In the following table I have gathered the mean nearest-neighbour distance and formation energy of 15 crystals that contain boron, which were obtained from PBE calculations carried out in SIESTA. The column for mean atomic mass follows from the formula alone and is therefore not a calculated result.

```
crystal      structure  mean nearest-neighbour distance (Å)  formation energy (eV/atom)  mean atomic mass (u)
Ga6Si2B          P-62m                                2.616                        0.33                  53.9
Li6Si2B          P-62m                                2.503                        0.05                  12.1
W3Mo3B2P2         Amm2                                2.273                       -0.25                  92.3
InBSbP            Pmm2                                2.241                        0.17                  69.6
B2SbAs             R3m                                2.151                        0.23                  54.6
Mn2InB2           Cmmm                                2.089                       -0.16                  49.3
In2B5P7            R3m                                2.073                       -0.13                  35.8
LuMg2B6           Cmmm                                2.044                       -0.36                  32.0
HfTiBC              Pc                                2.030                       -0.60                  62.3
CsRbNa4B2O6       Pmm2                                1.899                       -2.09                  30.6
AlB3As2N2         P3m1                                1.778                       -0.25                  29.7
AlInBN3           P2_1                                1.751                       -0.80                  32.4
Ga2B3SbN6         P3m1                                1.728                       -0.25                  31.5
Al2B2PN3            Cm                                1.657                       -0.73                  18.6
TaNbB2O8         I-4m2                                1.579                       -2.67                  35.3
```

At 2.616 Å, the mean nearest-neighbour distance of Ga6Si2B is the largest in the table, whereas TaNbB2O8 has the smallest mean nearest-neighbour distance, with 1.579 Å. Crystals with a larger mean nearest-neighbour distance tend to have a higher formation energy as well, although this is a general tendency and not a strict rule. One exception can be seen when comparing W3Mo3B2P2 with In2B5P7. Although W3Mo3B2P2 has the larger mean nearest-neighbour distance (2.273 Å against 2.073 Å), its formation energy of -0.25 eV/atom is lower than that of In2B5P7, which is -0.13 eV/atom.